**A table of minimum direct gaps for crystals that contain selenium**

We calculated the minimum direct gaps of 20 crystals that contain selenium with r2SCAN in VASP, and the results are listed below. The structures used here come from an earlier relaxation with PBEsol. We did not calculate the mean atomic mass. It is simply worked out from the chemical formula.

| crystal | structure | minimum direct gap (eV) | mean atomic mass (u) |
|---|---|---|---|
| Cd2SeS | R3m | 1.177 | 84.0 |
| Cd4HgTe3Se2 | Imm2 | 0.617 | 119.1 |
| CsSb2Se4 | P-1 | 1.459 | 98.9 |
| Cd3Se2S | Imm2 | 1.195 | 87.9 |
| Mg3Se2S | Cmc2_1 | 3.555 | 43.8 |
| Zn4CdSe5 | I-4m2 | 1.655 | 76.9 |
| Cd4Te2SeS | R3m | 0.537 | 102.0 |
| CdPbSe2 | P3m1 | 1.986 | 119.4 |
| Mg4SnTe4Se | R3m | 1.557 | 80.5 |
| K2CdSe2O6 | R-3m | 4.599 | 40.4 |
| Ca5Se4O | I4/mmm | 2.149 | 53.2 |
| Zn3Te2Se | Imm2 | 1.675 | 88.4 |
| Mg3Zn5SeS7 | P3m1 | 2.348 | 44.0 |
| Zn3Be2Se2S3 | R3m | 2.686 | 46.8 |
| ZnCdSe2 | P3m1 | 1.280 | 83.9 |
| Ti3SnSe8 | P-4 | 1.221 | 74.5 |
| Zn3Hg2SeS4 | R3m | 0.170 | 80.5 |
| Mg4Te2SeS | Amm2 | 2.401 | 57.9 |
| Ga2HgSe2 | C2/m | 1.558 | 99.6 |
| BaNa3LuSe4 | P-43m | 3.107 | 77.5 |

A larger minimum direct gap mostly goes with a lower mean atomic mass in this table, although the trend is not strict. Not every crystal fits, though. CdPbSe2 has a larger minimum direct gap than Zn3Hg2SeS4 (1.986 eV against 0.170 eV), yet a higher mean atomic mass (119.4 u against 80.5 u). Of all the crystals in the table, K2CdSe2O6 has the largest minimum direct gap at 4.599 eV, while Zn3Hg2SeS4 has the smallest minimum direct gap at 0.170 eV.